Each row of the table below is one of 10 point defects in crystals that contain molybdenum. The columns give the distance to the site's neighbours, density of states near the Fermi level and change in volume per atom, which we calculated with PBE in Quantum ESPRESSO 7.5.

```
crystal	crystal structure	defect	mean distance to neighbours (Å)	DOS within 0.4 eV of the Fermi level (states/eV per atom)	change in volume (%)
Zr3MoN4	P-6m2	Hf-doped, cell of 32 atoms	2.251	0.53	-0.18
NbMoCN	R3m	25% O	2.368	0.40	1.51
MoP	WC type	5.56% S	2.456	0.39	0.02
Mo3PC2	R32	Te-doped, cell of 24 atoms	2.571	0.39	6.99
Mo5Ge3	I4/mcm	16.7% In	2.763	0.63	3.31
Mo3Ge	Pm-3n	25% Ga	2.776	0.51	0.03
CuIrMo6	P4/mmm	16.7% W	2.796	0.83	0.36
Ru5Mo3	Pmm2	W-doped, +3% biaxial strain in the (001) plane, cell of 32 atoms	2.801	1.01	-0.03
Mo	bcc	6.25% Pb	2.838	0.66	2.83
TaMo5	Cmmm	10% Pb	2.838	0.65	3.85
```

When we sorted the crystals by density of states near the Fermi level, the distance to the site's neighbours mostly rose along with it: where the density of states near the Fermi level was higher, the distance to the site's neighbours was usually larger too. The trend breaks for Hf-doped Zr3MoN4 and Te-doped Mo3PC2. Although the density of states near the Fermi level of Hf-doped Zr3MoN4 is higher (0.53 states/eV per atom, compared with 0.39 states/eV per atom for Te-doped Mo3PC2), the distance to the site's neighbours of Hf-doped Zr3MoN4 is smaller (2.251 Å, compared with 2.571 Å).